# Table of volume per atom and density for crystals of four elements

The data cover 12 crystals of four elements. Their volume per atom and density were computed in the unnamed plane-wave code at the PBEsol level.

```
crystal	structure	volume per atom (Å³)	density (g/cm³)
Co2Pt2Si3Ge	Pm	13.40	10.299
Sc2AlBP4	Cm	18.68	2.796
GeSn2Te2Se2	C2/m	27.29	6.285
HfTaMoC3	P3m1	11.04	12.324
Hf2SiGeTe2	P-4m2	21.09	9.355
CoCu2Pd3Sn6	P-3m1	18.67	9.024
Y4Pt4Ge3Sn	P-43m	22.06	9.238
SnPbSeS	P2/m	26.00	6.976
HfTaSiGe	Pm	16.33	11.700
MgAl4As4Se	R3m	23.44	3.619
Ta3Mo3C5N	P2	10.62	11.785
Al3Ga2SbAs4	R3m	23.91	4.457
```

In most cases, the crystal with the higher density has the smaller volume per atom. Some pairs break this pattern. Against the trend, the volume per atom of SnPbSeS is larger than that of Sc2AlBP4, at 26.00 Å³ against 18.68 Å³. This holds although the density of SnPbSeS is higher, at 6.976 g/cm³ against 2.796 g/cm³. Density is mean atomic mass over volume per atom. SnPbSeS has more volume per atom than Sc2AlBP4. Its mean atomic mass is higher, at 109.2 u against 31.4 u. This outweighs the volume, so SnPbSeS is denser. A mean volume per atom of 12.66 Å³ holds for the 3 crystals that contain tantalum. The remaining crystals give a mean of 21.62 Å³. The largest value of the volume per atom is 27.29 Å³, for GeSn2Te2Se2. The smallest is 10.62 Å³, for Ta3Mo3C5N.

Some crystals in this list exist only on paper. The calculations do not show whether they can be made.